## Calculated mean nearest-neighbour distance, density and formation energy of crystals of space group Pmm2

We calculated the mean nearest-neighbour distance, density and formation energy of 10 crystals of space group Pmm2 with PBEsol in VASP and list the results below. The column of mean atomic mass is fixed by the composition and does not depend on the calculations.

```
crystal        mean nearest-neighbour distance (Å)  mean atomic mass (u)  density (g/cm³)  formation energy (eV/atom)
In2Cu3Ag3                                    2.658                    93            9.337                      0.1662
Sc2NbPb4BiO12                                2.080                    71            8.353                     -2.0227
AlGaCu6                                      2.559                    60            8.258                     -0.1621
SnPb3Se4                                     2.969                   132            7.862                     -0.5132
Ti7CoCu8                                     2.513                    56            6.963                     -0.1139
GaIn2AuP4                                    2.405                    78            5.653                     -0.0790
TiNb2VSi4                                    2.558                    50            5.621                     -0.4385
Si3Ge5                                       2.404                    56            4.297                      0.0117
Ti2NbAl5                                     2.738                    40            4.267                     -0.3935
ZrSi5Ge6                                     2.414                    56            4.120                      0.1472
```

No consistent trend links the density to the mean nearest-neighbour distance here.